For 8 oxygen vacancies, the table gives the defect formation energy, outward shift of the neighbours, maximum shift of a host atom and maximum gap near the Fermi level. These values come from calculations with r2SCAN+D3(BJ), carried out in the unnamed code.

```
crystal  crystal structure                                               defect  defect formation energy (eV)  mean outward shift of neighbours (Å)  max. shift of a host atom (Å)  max. gap near the Fermi level (eV)
Si3SnO8               C2/m  O vacancy (next to 2 Si and 1 Sn), cell of 47 atoms                         5.179                                 -0.06                           0.44                                 4.0
LaYO3                  R32            O vacancy (site 1 of 2), cell of 39 atoms                         7.116                                  0.04                           0.06                                 3.3
SrSc2O4               Cmcm           O vacancy (next to 4 Sc), cell of 41 atoms                         7.171                                  0.06                           0.06                                 2.4
Cu2SO4                Fddd                          O vacancy, cell of 27 atoms                         2.861                                 -0.28                           0.28                                 1.4
Ti3GeO8               C2/m            O vacancy (site 1 of 3), cell of 47 atoms                         4.584                                  0.06                           0.32                                 1.3
Cu2O                 Pn-3m                          O vacancy, cell of 23 atoms                         2.435                                 -0.33                           0.33                                 1.2
MgSnO2                  Pm            O vacancy (site 4 of 6), cell of 23 atoms                         6.500                                  0.01                           0.05                                 1.0
Zn3CdO4               P3m1            O vacancy (site 3 of 8), cell of 47 atoms                         4.269                                 -0.20                           0.35                                 0.5
```

The highest defect formation energy in the table belongs to the O vacancy in SrSc2O4, at 7.171 eV, and the lowest to the O vacancy in Cu2O, at 2.435 eV. The defect formation energy and the outward shift of the neighbours tend to move together. A higher defect formation energy usually comes with a larger outward shift of the neighbours, but not in every case. One exception is the O vacancy in MgSnO2 compared with the O vacancy in Ti3GeO8. Although the defect formation energy of the O vacancy in MgSnO2 is higher, at 6.500 eV against 4.584 eV, its outward shift of the neighbours of 0.01 Å is smaller than the 0.06 Å of the O vacancy in Ti3GeO8. All defects here are neutral. Their energies are given for atoms exchanged with the pure elements.